We calculated the energy above the bulk, density of states near the Fermi level and layer spacing of 11 sheets that contain tellurium with rVV10, using the unnamed code. The results are listed below.

\begin{tabular}{lrrrr}
\hline
crystal & form & energy above the bulk (J/m²) & DOS within 0.2 eV of the Fermi level (states/eV per atom) & layer spacing (Å) \\
\hline
MgTiSnTe4 & 2 layers & 0.462 & 0.511 & 14.21 \\
MgSiTe3 & 2 layers & 0.392 & 0.471 & 10.36 \\
Si2Te & 3 layers & 0.439 & 0.157 & 10.15 \\
CuTe & 4 layers & 0.433 & 0.431 & 7.13 \\
Hf2Te3S & 2 layers & 0.339 & 0.202 & 6.98 \\
Zr2Te3Se & 3 layers & 0.438 & 0.213 & 6.71 \\
TaTeS & 2 layers & 0.483 & 0.981 & 6.62 \\
ZrHfTe2Se2 & 2 layers & 0.409 & 0.143 & 6.58 \\
VCr2Te4Se2 & 2 layers & 0.546 & 0.539 & 6.40 \\
ZrHfTeS3 & 3 layers & 0.367 & 0.118 & 6.29 \\
Sn2TeSeS2 & 2 layers & 0.389 & 0.246 & 6.25 \\
\hline
\end{tabular}

Of all entries, VCr2Te4Se2 has the highest energy above the bulk (0.546 J/m²) and Hf2Te3S the lowest energy above the bulk (0.339 J/m²). The density of states near the Fermi level and the energy above the bulk tend to rise together: a higher density of states near the Fermi level usually comes with a higher energy above the bulk. MgSiTe3 and Si2Te run counter to this tendency. The density of states near the Fermi level of MgSiTe3 (0.471 states/eV per atom) exceeds that of Si2Te (0.157 states/eV per atom), whereas the energy above the bulk of MgSiTe3 (0.392 J/m²) is lower than that of Si2Te (0.439 J/m²). For the 3 entries that contain hafnium, the mean energy above the bulk comes to 0.372 J/m². The other entries average 0.448 J/m².